# Data set of mean nearest-neighbour distance and density for crystals of space group P-43m

Here you will find calculated values of the mean nearest-neighbour distance and density for 10 crystals of space group P-43m. The calculations were done with PET-OMAD-S in UPET. Please keep in mind that the mean atomic mass follows from the formula alone and did not come out of the calculations.

```
crystal	mean atomic mass (u)	mean nearest-neighbour distance (Å)	density (g/cm³)
Cu3SbSe4	78.5	2.525	6.518
Al3GaBi4	123.3	2.747	6.403
HfNb3C4	63.2	2.089	7.364
K7NaS4	35.4	3.111	1.855
Mg4Cu4SnSb3	69.6	2.659	5.961
K5Na3O4	27.4	2.617	2.418
Ti4GeC3	37.5	2.103	4.157
NaAg3I4	106.8	2.834	4.939
Hf3GeO8	61.3	1.950	9.707
Zn4TeO3	54.6	2.098	6.079
```

As a general tendency, the mean nearest-neighbour distance is smaller where the density is higher. Not every pair follows the trend. Al3GaBi4, whose density is higher than that of Ti4GeC3 (6.403 g/cm³ versus 4.157 g/cm³), has a mean nearest-neighbour distance of 2.747 Å, which is larger than the 2.103 Å found for Ti4GeC3. Mg4Cu4SnSb3 and Zn4TeO3 have nearly the same density (5.961 g/cm³ and 6.079 g/cm³), but clearly different values of the mean nearest-neighbour distance: 2.659 Å and 2.098 Å.